The table below lists the volume per atom, shear modulus and Poisson's ratio of 8 crystals of space group Pmm2, all calculated at the PET-OMat-S level with UPET.

| crystal | volume per atom (Å³) | shear modulus (GPa) | Poisson's ratio |
|---|---|---|---|
| Mg2Zn2Te3S | 29.144 | 18 | 0.3135 |
| AlIn5As4P2 | 27.399 | 29 | 0.2709 |
| Ti3NbSi4 | 15.292 | 67 | 0.2950 |
| NiW | 13.496 | 74 | 0.3619 |
| Al8Co3Cu3Rh2 | 12.718 | 75 | 0.2853 |
| Co7Ni | 10.790 | 95 | 0.2463 |
| Fe3Co5 | 10.017 | 139 | 0.2855 |
| NbW3C2N2 | 10.682 | 235 | 0.2261 |

On the whole, crystals with a larger volume per atom have a lower shear modulus, though the tendency is not without exceptions. Compare NbW3C2N2 with Fe3Co5. With 10.682 Å³ against 10.017 Å³, NbW3C2N2 has a larger volume per atom, yet its shear modulus of 235 GPa is higher than the 139 GPa of Fe3Co5. A similar volume per atom does not guarantee a similar shear modulus: Co7Ni (10.790 Å³) and NbW3C2N2 (10.682 Å³) have shear moduli of 95 GPa and 235 GPa respectively.